Listed below are 7 crystals with the antifluorite structure with their density, lattice parameter a, shear modulus and transverse speed of sound. These are calculated values, obtained with MACE-MPA-0 in MACE 0.3.16.

| crystal | density (g/cm³) | a (Å) | shear modulus (GPa) | transverse speed of sound (km/s) |
|---|---|---|---|---|
| Rh2P | 9.3 | 5.5220 | 101.2 | 3.3 |
| Rh2As | 10.0 | 5.7128 | 81.7 | 2.9 |
| Rh2Sb | 9.9 | 6.0249 | 48.4 | 2.2 |
| Al2Co | 4.2 | 5.6232 | 45.8 | 3.3 |
| Rh2Bi | 11.6 | 6.1963 | 20.9 | 1.3 |
| Li2Te | 3.4 | 6.5154 | 20.8 | 2.5 |
| Cd2Pt | 10.4 | 6.4438 | 14.2 | 1.2 |

There is a general tendency for the lattice parameter a to be smaller where the transverse speed of sound is higher. This does not hold for Li2Te and Rh2Bi. The transverse speed of sound of Li2Te is higher, at 2.5 km/s against 1.3 km/s, but its lattice parameter a is larger, at 6.5154 Å against 6.1963 Å. The series Rh2P 3.3 km/s, Rh2As 2.9 km/s, Rh2Sb 2.2 km/s, Rh2Bi 1.3 km/s varies a single element down its group, and the transverse speed of sound drops with each step.